We report the shear modulus, transverse speed of sound, volume per atom and elastic constant C44 of 8 crystals of three elements. Each value was calculated with PBE, as implemented in VASP.

```
crystal   structure  shear modulus (GPa)  transverse speed of sound (km/s)  volume per atom (Å³)  C44 (GPa)
W3MoO12         R-3                114.9                             4.305                  14.0      181.8
Y4PN3         Pm-3m                 94.9                             4.269                  16.9       90.1
WSiC2           R3m                115.5                             3.725                  11.8       82.7
AlIn3N4        P3m1                 60.1                             3.155                  14.7       51.9
Al2InAs3       P3m1                 34.1                             2.822                  25.4       30.0
Zn3HgS4        P3m1                 26.3                             2.292                  21.8       22.9
Mg2ZnS3        P3m1                 22.8                             2.941                  22.1       18.8
SrHgN      P4_2/mmc                 20.4                             1.659                  22.6       15.2
```

The largest volume per atom in the set belongs to Al2InAs3, at 25.4 Å³, while WSiC2 has the smallest volume per atom, at 11.8 Å³. Where the volume per atom is larger, the shear modulus is usually lower. The trend does not hold for Al2InAs3 and Mg2ZnS3. Although the volume per atom of Al2InAs3 is larger (25.4 Å³ compared with 22.1 Å³), its shear modulus is higher, at 34.1 GPa against 22.8 GPa.